**Results for crystals that contain arsenic: volume per atom, minimum direct gap and formation energy**

Below, the volume per atom, minimum direct gap and formation energy are listed for 12 crystals that contain arsenic. These values were obtained from calculations with PBE in VASP.

| crystal | volume per atom (Å³) | minimum direct gap (eV) | formation energy (eV/atom) |
|---|---|---|---|
| GaIn2AsP2 (P3m1) | 25.559 | 0.21 | -0.27 |
| GaSb3As4 (R3m) | 35.046 | 0.36 | 0.03 |
| AlGa2As3 (R3) | 23.692 | 0.50 | -0.38 |
| K4Li2AsP (Amm2) | 30.120 | 0.96 | -0.43 |
| OsAsP (Pmn2_1) | 16.169 | 1.03 | -0.37 |
| In5AsP4 (I-4) | 27.043 | 0.24 | -0.23 |
| Ta2PbAs2O9 (I4/mmm) | 12.955 | 1.90 | -1.86 |
| B3AsN2 (I-4m2) | 8.278 | 1.00 | -0.18 |
| Y4AsClO4 (P2/m) | 17.427 | 1.26 | -3.01 |
| CsCd4As3 (P4/mmm) | 28.967 | 0.22 | -0.26 |
| BaCaLuAsO6 (F-43m) | 13.155 | 3.07 | -2.57 |
| KCa4AsO3 (P-6m2) | 24.516 | 1.61 | -1.94 |

The minimum direct gap ranges from 0.21 eV for GaIn2AsP2 to 3.07 eV for BaCaLuAsO6. A tendency can be seen for the formation energy to be lower where the minimum direct gap is larger. An exception is seen with GaSb3As4 and GaIn2AsP2: GaSb3As4 has the larger minimum direct gap (0.36 eV against 0.21 eV), yet its formation energy (0.03 eV/atom) is higher than that of GaIn2AsP2 (-0.27 eV/atom). These results say nothing about whether each crystal can be made, and some of the crystals exist only on paper.